Screening crystals that contain zirconium by Poisson's ratio, volume per atom, Young's modulus and longitudinal speed of sound

The Poisson's ratio, volume per atom, Young's modulus and longitudinal speed of sound shown below for 17 crystals that contain zirconium were calculated with PET-OMat-S, with every run done in UPET.

| crystal | structure | Poisson's ratio | volume per atom (Å³) | Young's modulus (GPa) | longitudinal speed of sound (km/s) |
|---|---|---|---|---|---|
| Zr3NbC4 | Pm-3m | 0.209 | 12.586 | 404 | 8.2 |
| Zr3Ti2N5 | Immm | 0.266 | 11.183 | 344 | 8.1 |
| ZrHfAl4C5 | R3m | 0.215 | 12.019 | 315 | 8.1 |
| ZrTi2V2N5 | Cm | 0.351 | 9.925 | 220 | 7.7 |
| BaZrAl2O6 | P4/mmm | 0.242 | 10.784 | 285 | 7.6 |
| ZrFe3Mo3Si6 | Cmm2 | 0.270 | 14.348 | 238 | 6.8 |
| ZrNbMoC2 | R3m | 0.283 | 13.335 | 270 | 6.8 |
| ZrHfTi2Si4 | P-1 | 0.240 | 16.277 | 226 | 6.6 |
| ZrHfNbNiSi4 | Pm | 0.313 | 15.732 | 165 | 5.7 |
| ZrHfNbNiSi4 | P1 | 0.322 | 15.743 | 155 | 5.6 |
| ZrTiPt2Si2 | Pmn2_1 | 0.290 | 15.778 | 232 | 5.4 |
| Zr2VC | P6_3/mmc | 0.331 | 16.293 | 120 | 5.3 |
| ScZrMnCo | P4mm | 0.289 | 16.017 | 125 | 5.0 |
| ZrPdGe | half-Heusler | 0.322 | 19.593 | 133 | 5.0 |
| Zr5Sn3 | P6_3/mcm | 0.292 | 22.877 | 124 | 4.7 |
| ZrMnOsW | I-4m2 | 0.360 | 15.642 | 179 | 4.7 |
| Zr2FeAu3 | R-3m | 0.375 | 18.051 | 104 | 3.9 |

The largest volume per atom in the table, 22.877 Å³, is found for Zr5Sn3. At the other end, ZrTi2V2N5 has the smallest volume per atom, 9.925 Å³. In this set, a higher longitudinal speed of sound generally comes with a smaller volume per atom, although the relation is not strict. The rule does not hold for every pair. Although ZrHfTi2Si4 has the higher longitudinal speed of sound (6.6 km/s, compared with 4.7 km/s for ZrMnOsW), its volume per atom of 16.277 Å³ is larger than the 15.642 Å³ of ZrMnOsW.